## Calculated band gaps of crystals that contain phosphorus

Calculations with PW91 in GPAW give the band gaps of 10 crystals that contain phosphorus, collected in the table. All structures had been relaxed with PBE prior to these calculations. The column of mean atomic mass is derived from the formula alone.

```
crystal	structure	mean atomic mass (u)	band gap (eV)
TaNbAsP	Imm2	94.94	0.000
Ca3Zn6Bi2As3P	P31m	79.08	0.000
GaInAsP	Pmc2_1	72.61	0.293
Ti2CoAuP2	Pmn2_1	68.93	0.000
NbP	I4_1md	61.94	0.000
Ga2AsP	P-4m2	61.34	0.790
Al4Sb2AsP	Pmm2	57.17	0.655
Ga4AsPN2	P3m1	51.60	0.000
Al3Ga2As2P3	Imm2	46.32	1.528
CuP2	P2_1/c	41.83	0.841
```

In most cases, the band gap is smaller where the mean atomic mass is higher. Compared with Ga4AsPN2, GaInAsP has a higher mean atomic mass, 72.61 u against 51.60 u, and nevertheless a larger band gap, 0.293 eV against 0.000 eV. With similar mean atomic masses of 61.94 u and 61.34 u, NbP and Ga2AsP still differ markedly in band gap: 0.000 eV against 0.790 eV. Compared with measurement, PW91 generally yields band gaps that are too small.